**Bulk modulus and minimum optical phonon frequency across crystals of space group Pm that contain nitrogen**

The rows hold 10 crystals of space group Pm that contain nitrogen. Their bulk modulus and minimum optical phonon frequency are calculated values, obtained with PET-OMat-S in UPET 0.3.1.

| crystal | bulk modulus (GPa) | min. optical phonon at Γ (cm⁻¹) |
|---|---|---|
| Ga4SbAs2N | 63.28 | 56.1 |
| V3Ga3N8 | 130.03 | 62.8 |
| ScAlIn2N4 | 136.09 | 97.0 |
| SiGeSnN4 | 145.42 | 79.5 |
| TaNb2V3N6 | 328.18 | 167.2 |
| Al2Ga4P3N3 | 102.83 | 64.3 |
| AlIn2AsN2 | 85.45 | 40.7 |
| Sc2Ga3InN6 | 188.35 | 41.8 |
| Hf2Nb2CN3 | 254.58 | 109.7 |
| ScAlGa2N4 | 161.48 | 129.6 |

At the top for bulk modulus stands TaNb2V3N6, with 328.18 GPa. At the bottom stands Ga4SbAs2N, with 63.28 GPa. Crystals with a higher minimum optical phonon frequency tend to have a higher bulk modulus. One exception is ScAlIn2N4. Its minimum optical phonon frequency is higher than that of Sc2Ga3InN6, 97.0 cm⁻¹ against 41.8 cm⁻¹. Yet its bulk modulus is lower, 136.09 GPa against 188.35 GPa.